The table lists the density and mean nearest-neighbour distance of 14 crystals of space group P3m1, calculated with PET-OMAD-S in UPET. The column of mean atomic mass follows from the chemical formula and was not calculated.

| crystal | mean atomic mass (u) | density (g/cm³) | mean nearest-neighbour distance (Å) |
|---|---|---|---|
| SnTeSe | 108.43 | 6.7 | 2.872 |
| AlW | 105.41 | 11.3 | 2.747 |
| In3NiPd | 101.91 | 9.1 | 2.676 |
| Al2GaSb2As | 73.69 | 4.6 | 2.554 |
| TaWMo3As5 | 102.72 | 10.6 | 2.546 |
| Al2GaBiAs2 | 80.42 | 5.2 | 2.503 |
| Mg2SeS | 39.91 | 2.7 | 2.479 |
| OsPbAsP | 125.83 | 8.8 | 2.419 |
| Al8Sb3As4N | 55.93 | 4.0 | 2.406 |
| Zn2PI | 72.16 | 4.8 | 2.395 |
| Ga3InP4 | 55.99 | 4.3 | 2.381 |
| Hf5TaCN5 | 96.29 | 14.1 | 2.233 |
| Ge2C | 52.42 | 5.8 | 2.057 |
| B3AsP2 | 28.22 | 3.8 | 1.968 |

On the whole, a higher mean atomic mass goes with a larger mean nearest-neighbour distance. Hf5TaCN5 and Mg2SeS depart from this pattern. The mean atomic mass is higher for Hf5TaCN5 (96.29 u) than for Mg2SeS (39.91 u), yet the mean nearest-neighbour distance of Hf5TaCN5, at 2.233 Å, is smaller than the 2.479 Å found for Mg2SeS. OsPbAsP and In3NiPd form a second exception: OsPbAsP has the higher mean atomic mass (125.83 u against 101.91 u), yet its mean nearest-neighbour distance is smaller (2.419 Å against 2.676 Å). Of the crystals in the table, SnTeSe has the largest mean nearest-neighbour distance, 2.872 Å, and B3AsP2 the smallest mean nearest-neighbour distance, 1.968 Å.